The defect formation energy, outward shift of the neighbours and maximum shift of a host atom in the following table were computed in UPET 0.3.1 with PET-OMat-S, for 9 point defects in crystals that contain cadmium.

| crystal | crystal structure | defect | defect formation energy (eV) | mean outward shift of neighbours (Å) | max. shift of a host atom (Å) |
|---|---|---|---|---|---|
| Mg2Zn3CdS6 | P3m1 | S vacancy (site 2 of 6), cell of 35 atoms | 3.793 | -0.30 | 0.562 |
| BaCd2Sb2 | P-3m1 | Ba vacancy, cell of 29 atoms | 3.541 | -0.04 | 0.072 |
| Cd4Se3S | P3m1 | Cd vacancy (site 3 of 4), cell of 31 atoms | 3.043 | -0.11 | 0.226 |
| Zn2Cd3HgSe6 | P3m1 | Cd vacancy (site 3 of 3), cell of 35 atoms | 2.887 | -0.17 | 0.182 |
| Zn2Cd3Te3S2 | R3m | S vacancy (next to 3 Cd and 1 Zn), cell of 29 atoms | 2.755 | -0.22 | 0.739 |
| CdSe | zinc blende | Cd-on-Se antisite, cell of 32 atoms | 1.898 | 0.24 | 0.237 |
| Cd3Hg3Se5S | P3m1 | S-on-Hg antisite (site 2 of 3), cell of 36 atoms | 1.845 | -0.06 | 0.174 |
| CdPd5Se | P4/mmm | Pd vacancy (12-fold site), cell of 27 atoms | 1.131 | -0.02 | 0.060 |
| Al8Cd2NiPt | P2/m | Al vacancy (next to 3 Cd and 1 Pt), cell of 23 atoms | 0.146 | -0.43 | 1.993 |

There is a general tendency for the maximum shift of a host atom to fall as the outward shift of the neighbours rises, though not in every case. The Cd-on-Se antisite in CdSe and the S-on-Hg antisite in Cd3Hg3Se5S go against this. The outward shift of the neighbours of the Cd-on-Se antisite in CdSe is larger (0.24 Å against -0.06 Å), but its maximum shift of a host atom is larger than that of the S-on-Hg antisite in Cd3Hg3Se5S (0.237 Å against 0.174 Å).

The defects are neutral, and their energies are for atoms exchanged with the pure elements.